Crystals that contain hydrogen: density and volume per atom

The unnamed code was used to calculate density and volume per atom at the PBE level for 12 crystals that contain hydrogen, and the table reports the values obtained. Unlike the other quantities, the mean atomic mass requires no calculation of the crystal. It is fixed by the formula.

\begin{tabular}{lrrr}
\hline
crystal & mean atomic mass (u) & density (g/cm³) & volume per atom (Å³) \\
\hline
Nb2H3 (R-3c) & 37.77 & 7.1 & 8.88 \\
LaTl3H6 (P4/mmm) & 75.81 & 7.5 & 16.89 \\
Al3H8 (P-3m1) & 8.09 & 1.2 & 11.56 \\
NaHgH2 (P4/mmm) & 56.40 & 4.4 & 21.06 \\
InH (rock salt) & 57.91 & 6.1 & 15.89 \\
Ca2H3 (P6/mmm) & 16.64 & 1.6 & 17.80 \\
V3H (Cu3Au type) & 38.46 & 5.5 & 11.57 \\
ZrH (P4\_2/mmc) & 46.12 & 5.8 & 13.09 \\
LuH4 (Im-3m) & 35.80 & 5.5 & 10.83 \\
Be3H (P-3) & 7.01 & 1.6 & 7.24 \\
NaH (rock salt) & 12.00 & 1.4 & 14.09 \\
AlH6 (P-6m2) & 4.72 & 1.2 & 6.79 \\
\hline
\end{tabular}

The data show a tendency for a higher mean atomic mass to go with a higher density. Compare NaHgH2 (mean atomic mass 56.40 u, density 4.4 g/cm³) with Nb2H3 (mean atomic mass 37.77 u, density 7.1 g/cm³). Here the crystal with the higher mean atomic mass has the lower density. Density is mean atomic mass divided by volume per atom. For NaHgH2 the volume per atom is 21.06 Å³, for Nb2H3 it is 8.88 Å³. The larger volume makes NaHgH2 the less dense of the two, even with its heavier atoms.